### Data brief: effective hole mass and effective electron mass of sheets that contain selenium

Each row is one of 11 sheets that contain selenium. The columns give effective hole mass and effective electron mass. Every value was calculated with PBEsol, using the unnamed code.

| crystal | hole mass (mₑ) | electron mass (mₑ) |
|---|---|---|
| ZrSeS | 0.169 | 0.34 |
| ScSbTe2Se | 0.203 | 0.23 |
| Sc2Bi2Te5Se | 0.265 | 0.17 |
| ZrTiSnSe6 | 0.288 | 0.63 |
| GaIn3Se3S | 0.290 | 0.18 |
| PtSnSe2S2 | 0.369 | 0.50 |
| As6Te4Se4S | 0.415 | 0.09 |
| ZrPtSn2Se4S4 | 0.416 | 0.39 |
| WMoSe4 | 0.534 | 0.44 |
| Bi5SbSe9 | 0.732 | 0.11 |
| ScBiSb2Se6 | 0.873 | 0.19 |

ScBiSb2Se6 has the largest effective hole mass in the table: 0.873 mₑ. ZrSeS has the smallest: 0.169 mₑ. In this set, the effective hole mass does not follow the effective electron mass in any clear way. The 3 crystals that contain bismuth have a mean effective hole mass of 0.623 mₑ. The others average 0.336 mₑ.